The lattice parameter a and elastic constant C12 of 13 crystals with the Heusler structure were computed with PBE in VASP 6.6.1. The table collects the results.

| crystal | a (Å) | C12 (GPa) |
|---|---|---|
| PrMgCd2 | 7.38 | 38 |
| ScAuPb2 | 7.34 | 61 |
| ScInAg2 | 6.80 | 80 |
| Li2AgBi | 6.72 | 39 |
| Li2TlAg | 6.61 | 30 |
| Li2AlIn | 6.54 | 34 |
| Li2MnSn | 6.43 | 36 |
| TaWMo2 | 6.40 | 162 |
| LiZn2Au | 6.23 | 80 |
| MnTlNi2 | 6.14 | 123 |
| TiAl2Ni | 6.10 | 118 |
| Al2RhRu | 6.00 | 122 |
| AlNi2Mo | 5.91 | 192 |

The largest lattice parameter a in the table is that of PrMgCd2, 7.38 Å. The smallest is that of AlNi2Mo, 5.91 Å. In general, a larger lattice parameter a goes with a lower elastic constant C12, with some exceptions. An exception is ScAuPb2. Its lattice parameter a is larger than that of Li2AlIn (7.34 Å against 6.54 Å), but its elastic constant C12 is higher: 61 GPa against 34 GPa. The lattice parameter a of Li2MnSn (6.43 Å) is close to that of TaWMo2 (6.40 Å). The elastic constant C12, however, is 36 GPa for Li2MnSn and 162 GPa for TaWMo2.